Below are calculated surface energy and mean nearest-neighbour distance for 8 films that contain magnesium. The calculations used PET-OMAD-S and ran in UPET 0.3.1.

| crystal | crystal structure | film | surface energy (J/m²) | mean nearest-neighbour distance (Å) |
|---|---|---|---|---|
| MgGeO3(001) | C2/m | 22.9 Å | 1.4 | 1.80 |
| MgZn2O3(11-20) | P3m1 | 8.0 Å | 1.2 | 1.92 |
| MgHfN2(110) | I-42d | 3.4 Å | 1.7 | 1.95 |
| Mg3HgSeS3(11-20) | P3m1 | 6.2 Å | 0.5 | 2.42 |
| MgCdTe2(11-20) | R3m | 4.6 Å | 0.3 | 2.73 |
| MgHgTe2(110) | I-42d | 9.1 Å | 0.2 | 2.75 |
| Mg5In(10-10) | P-62m | 19.2 Å | 0.7 | 3.12 |
| SrMg(110) | CsCl type | 8.9 Å | 0.4 | 3.50 |

In most cases, the crystal with the larger mean nearest-neighbour distance has the lower surface energy. Not every crystal fits. Mg5In(10-10) has a larger mean nearest-neighbour distance than MgCdTe2(11-20), 3.12 Å against 2.73 Å. Yet its surface energy is higher, 0.7 J/m² against 0.3 J/m². A further case involves SrMg(110) and MgHgTe2(110). With a mean nearest-neighbour distance of 3.50 Å, SrMg(110) is ahead of MgHgTe2(110), which has 2.75 Å. But the surface energy of SrMg(110) comes to 0.4 J/m², and that of MgHgTe2(110) to 0.2 J/m². So the surface energy of SrMg(110) is higher. The surface energy ranges from 0.2 J/m² for MgHgTe2(110) up to 1.7 J/m² for MgHfN2(110).